### Tabulated ionisation energy and electron affinity of sheets that contain gallium

Listed below are 14 sheets that contain gallium together with their ionisation energy and electron affinity, as calculated with LDA using GPAW 26.7.0. Before these calculations, all structures were relaxed with PBE+D3(BJ).

\begin{tabular}{lrrr}
\hline
crystal & form & ionisation energy (eV) & electron affinity (eV) \\
\hline
Ga5InTe6 & single layer & 4.98 & 3.61 \\
Ga2SeS & 2 layers & 5.55 & 3.93 \\
Ga2TeSe & 2 layers & 4.94 & 3.99 \\
GaSe & turned 180°, Se over Ga & 5.48 & 4.12 \\
GaS & 4 layers & 5.90 & 4.29 \\
Li3AlGa2S6 & single layer & 7.02 & 4.38 \\
GaTe & turned 180°, Te over Ga & 5.13 & 4.40 \\
AlGaIn2Se6 & single layer & 5.62 & 4.58 \\
GaIn3Se4 & 2 layers & 5.59 & 4.66 \\
GaInSe2 & 4 layers & 5.49 & 4.90 \\
GaInSeS & turned 180°, Se over Ga & 5.88 & 4.92 \\
GaInS2 & 2 layers & 6.28 & 4.93 \\
LiGaCl4 & 3 layers & 7.93 & 4.93 \\
GaAgBr4 & 2 layers & 6.22 & 5.15 \\
\hline
\end{tabular}

Crystals with a larger electron affinity tend to have a higher ionisation energy as well. The trend does not hold for GaInSe2 and GaS. Although the electron affinity of GaInSe2 is larger, at 4.90 eV compared with 4.29 eV, its ionisation energy is lower: 5.49 eV against 5.90 eV. Of the crystals in the table, 3 contain tellurium. Their mean ionisation energy is 5.02 eV, against 6.09 eV for the others.